We have now completed PBE calculations in VASP for 9 films that contain selenium, and the table below gives the resulting ionisation energy, electron affinity and minimum direct gap for each of them.

<table>
<tr><th>crystal</th><th>crystal structure</th><th>film</th><th>ionisation energy (eV)</th><th>electron affinity (eV)</th><th>minimum direct gap (eV)</th></tr>
<tr><td>BaPbSeS(11-20)</td><td>R3m</td><td>9.0 Å</td><td>4.12</td><td>2.16</td><td>2.1</td></tr>
<tr><td>Zn3TeSeS(010)</td><td>Cm</td><td>6.1 Å</td><td>5.63</td><td>3.63</td><td>2.0</td></tr>
<tr><td>Zn2Hg2SeS3(11-20)</td><td>P3m1</td><td>8.2 Å</td><td>5.85</td><td>4.53</td><td>1.3</td></tr>
<tr><td>Ge4Se5S3(100)</td><td>C2</td><td>15.3 Å</td><td>5.74</td><td>4.34</td><td>1.4</td></tr>
<tr><td>BiSeI(010)</td><td>Pnma</td><td>6.3 Å</td><td>5.51</td><td>4.06</td><td>1.5</td></tr>
<tr><td>Pb3SeS2(100)</td><td>Imm2</td><td>4.3 Å</td><td>4.95</td><td>3.21</td><td>1.8</td></tr>
<tr><td>ZnSe(110)</td><td>–</td><td>12 Å, Se at the surface</td><td>5.69</td><td>4.04</td><td>1.6</td></tr>
<tr><td>Zr3Ti3Se4O8(001)</td><td>–</td><td>8 Å, Se at the surface</td><td>6.16</td><td>5.15</td><td>1.0</td></tr>
<tr><td>Zn2Hg2TeSe2S(11-20)</td><td>R3m</td><td>10.7 Å</td><td>5.41</td><td>4.59</td><td>0.8</td></tr>
</table>

Among these crystals, BaPbSeS(11-20) has the largest minimum direct gap, at 2.1 eV, while Zn2Hg2TeSe2S(11-20) has the smallest, at 0.8 eV. The table suggests that a larger minimum direct gap goes, more often than not, with a smaller electron affinity. The comparison between Zn3TeSeS(010) and Pb3SeS2(100) runs the other way. Although the minimum direct gap of Zn3TeSeS(010) is larger, at 2.0 eV against 1.8 eV, its electron affinity is larger, at 3.63 eV against 3.21 eV.